Net spin moment per atom, density and formation energy of crystals that contain zinc

Calculated net spin moment per atom, density and formation energy for 8 crystals that contain zinc. Method: PBEsol. Code: VASP.

| crystal | structure | net moment per atom (μB) | density (g/cm³) | formation energy (eV/atom) |
|---|---|---|---|---|
| Zn2CoO3 | Imm2 | 0.00 | 5.647 | −1.17 |
| MnZnSb2 | P4/nmm | 0.00 | 7.360 | 0.20 |
| ZnCr4CuO8 | I-4m2 | 0.00 | 5.514 | −1.80 |
| Zn4CuO5 | Imm2 | 0.09 | 5.731 | −1.24 |
| Ti2ZnNiO6 | R3 | 0.20 | 5.231 | −2.33 |
| Zn2Co2TeSeO2 | P3m1 | 0.66 | 6.131 | −0.29 |
| Mn2Zn2N | Cmmm | 0.68 | 7.558 | −0.08 |
| Mn3ZnC | Pm-3m | 1.16 | 7.380 | −0.05 |

Where the density is higher, the formation energy is mostly higher as well. Compare Mn2Zn2N and MnZnSb2. Mn2Zn2N has the higher density, 7.558 g/cm³ against 7.360 g/cm³. But its formation energy is lower, −0.08 eV/atom against 0.20 eV/atom. Mn2Zn2N has the highest density in the table, 7.558 g/cm³. Ti2ZnNiO6 has the lowest, 5.231 g/cm³. Average density: 5.651 g/cm³ over the 5 crystals that contain oxygen, 7.433 g/cm³ over all others.

The calculations say nothing about whether each crystal can be made. Some of them exist only on paper.